## The elastic constant C11, bulk modulus and shear modulus of crystals that contain gold

Here I collect 15 crystals that contain gold and give their elastic constant C11, bulk modulus and shear modulus, each calculated with PBEsol using VASP.

```
crystal                C11 (GPa)  bulk modulus (GPa)  shear modulus (GPa)
SrAu2Si2 (I4/mmm)          163.7                98.9                   45
LaAu (CsCl type)            94.8                75.7                   18
ZrCdAu6Se6 (R3)             21.2                16.7                    8
InCd2AuSe4 (I-42m)          67.3                55.9                   13
Ca3AuN (Pm-3m)             120.2                59.8                   34
MnAu3 (Cu3Au type)         177.9               155.2                   26
AuSb2 (Pa-3)               137.7                87.3                   29
InNi2AuBi (P3m1)           167.4               115.0                   37
TiGaAu (half-Heusler)      173.1               133.0                   50
AuIrTe2 (R-3m)             122.6                89.8                   25
Li2InAu (F-43m)             73.5                63.3                   22
Hf2CoAuSn2 (R3m)           226.1               138.6                   69
Zr4AuP (P4/mcc)            213.3               139.8                   63
Na3AuO (Pm-3m)              69.4                34.6                   22
ScAuO2 (P6_3/mmc)          209.7               150.1                   44
```

A higher bulk modulus usually goes with a higher elastic constant C11 here. Compare MnAu3 with Hf2CoAuSn2. Although MnAu3 has the higher bulk modulus, 155.2 GPa against 138.6 GPa, its elastic constant C11 of 177.9 GPa is lower than that of Hf2CoAuSn2, 226.1 GPa.